Each row gives one of 6 platinum vacancies. The columns hold the maximum gap near the Fermi level, outward shift of the neighbours and maximum shift of a host atom, as calculated with PBEsol in the unnamed code.

| crystal | crystal structure | defect | max. gap near the Fermi level (eV) | mean outward shift of neighbours (Å) | max. shift of a host atom (Å) |
|---|---|---|---|---|---|
| YPtSb | half-Heusler | Pt vacancy, cell of 23 atoms | 0.2 | -0.07 | 0.170 |
| Ti2InPt2Sb | I-42d | Pt vacancy, cell of 23 atoms | 0.4 | -0.11 | 0.226 |
| PtS | P4_2/mmc | Pt vacancy, −0.75% biaxial strain in the (001) plane, cell of 31 atoms | 0.4 | -0.02 | 0.179 |
| PtSe2 | – | Pt vacancy, sheet, cell of 35 atoms | 0.5 | -0.11 | 0.626 |
| PtSnSe4 | – | Pt vacancy, sheet, cell of 35 atoms | 0.6 | 0.05 | 0.340 |
| Cs2PtCl6 | Fm-3m | Pt vacancy, cell of 35 atoms | 0.7 | -0.06 | 1.157 |

The maximum gap near the Fermi level is largest for the Pt vacancy in Cs2PtCl6, with 0.7 eV. It is smallest for the Pt vacancy in YPtSb, with 0.2 eV. In this table, the maximum shift of a host atom tends to be larger where the maximum gap near the Fermi level is larger. The Pt vacancy in PtSnSe4 has a larger maximum gap near the Fermi level than the Pt vacancy in PtSe2, at 0.6 eV against 0.5 eV. Yet its maximum shift of a host atom is smaller, at 0.340 Å against 0.626 Å.